# Crystals that contain calcium and their minimum optical phonon frequency, bulk modulus and maximum zone-centre phonon frequency without LO shift

Below are 11 crystals that contain calcium with their minimum optical phonon frequency, bulk modulus and maximum zone-centre phonon frequency without LO shift. The values come from calculations with SevenNet-0, run in SevenNet 0.13.0.

| crystal | structure | min. optical phonon at Γ (cm⁻¹) | bulk modulus (GPa) | max. phonon at Γ, no LO shift (cm⁻¹) |
|---|---|---|---|---|
| CaRuO3 | Cmcm | 93.90 | 143.2 | 527.2 |
| Ca2ClF3 | R3m | 93.55 | 48.8 | 344.1 |
| BaCaHf2O6 | Pmm2 | 73.57 | 145.8 | 749.7 |
| Sr2Ca2As2O | Imm2 | 34.12 | 42.5 | 342.7 |
| Ca2PbBr6 | P-3m1 | 29.09 | 32.1 | 169.8 |
| CaMg2CdTe4 | Cm | 28.92 | 35.1 | 240.6 |
| Rb2SrCaBr6 | P2_1/c | 18.40 | 15.8 | 182.5 |
| SrCa6Ge | P4/mmm | 13.49 | 18.1 | 169.5 |
| Ca3ZnSe4 | Pm-3m | −108.57 | 52.1 | 192.4 |
| Ca2VCoO6 | P4/mmm | −191.22 | 138.9 | 634.9 |
| CaOsSeO2 | P4/mmm | −193.77 | 127.7 | 587.3 |

The largest value of the bulk modulus is 145.8 GPa, for BaCaHf2O6. The smallest is 15.8 GPa, for Rb2SrCaBr6. Crystals with a higher bulk modulus mostly have a higher maximum zone-centre phonon frequency without LO shift. One exception is Ca3ZnSe4. It has a higher bulk modulus than Sr2Ca2As2O (52.1 GPa against 42.5 GPa), but a lower maximum zone-centre phonon frequency without LO shift (192.4 cm⁻¹ against 342.7 cm⁻¹). The mean bulk modulus is 119.6 GPa for the crystals that contain oxygen. There are 5 of them. The mean for all other crystals is 33.7 GPa. The phonon table uses negative values for imaginary frequencies. Such a frequency shows that the structure would not stay in this form.